Point defects in crystals that contain tellurium and their calculated change in volume per atom and distance to the site's neighbours

This table holds calculated values of the change in volume per atom and distance to the site's neighbours for 18 point defects in crystals that contain tellurium, obtained with PET-MAD-S 1.6 in UPET.

| crystal | crystal structure | defect | change in volume (%) | mean distance to neighbours (Å) |
|---|---|---|---|---|
| ThGeTe | I4/mmm | Cl-doped, cell of 30 atoms | −1.02 | 3.48 |
| SrGa2Te4 | Cccm | 16.7% La | −0.92 | 3.42 |
| SnPbTeSe | R3m | 14.3% Cl | 0.88 | 3.23 |
| Pb8Te4Se3S | C2/m | 12.5% Bi | 0.40 | 3.19 |
| Ge2BiSb3Te8 | P1 | Sn-doped, cell of 28 atoms | 0.70 | 3.11 |
| CdSn2Te2Se | P3m1 | Cl-doped, cell of 24 atoms | 0.72 | 3.10 |
| Sn2TeSe | R-3m | 25% As | −1.96 | 2.97 |
| GaTe | rock salt | Ge-doped, cell of 54 atoms | 0.17 | 2.95 |
| ReMoTe2S2 | Imm2 | Bi-doped, cell of 24 atoms | 1.17 | 2.91 |
| TaTe4 | Cccm | Ti-doped, cell of 30 atoms | 0.28 | 2.90 |
| ZrTe | WC type | P-doped, cell of 36 atoms | −1.15 | 2.75 |
| PdTe2 | CdI2 type | 16.7% Mo, −1% biaxial strain in the (0001) plane | 4.47 | 2.74 |
| ZnTe | P6_422 | Bi-doped, cell of 24 atoms | 0.46 | 2.68 |
| In3AgP2Te2 | P-4m2 | 25% Ge | 1.25 | 2.60 |
| NbTe2 | C2/m | Se-doped, cell of 27 atoms | −1.15 | 2.59 |
| Zn2Cd2TeS3 | P3m1 | 12.5% In | 2.50 | 2.55 |
| Zn4Te3S | P-43m | 6.25% Cu | −0.81 | 2.51 |
| Ga4SnSb2Te | I-42m | P-doped, cell of 32 atoms | −2.98 | 2.44 |

The distance to the site's neighbours ranges from 2.44 Å for P-doped Ga4SnSb2Te to 3.48 Å for Cl-doped ThGeTe. Across the table, the change in volume per atom gives no clear indication of the distance to the site's neighbours. Of the crystals in the table, 3 contain zinc. Their mean distance to the site's neighbours is 2.58 Å, that of the others 2.96 Å.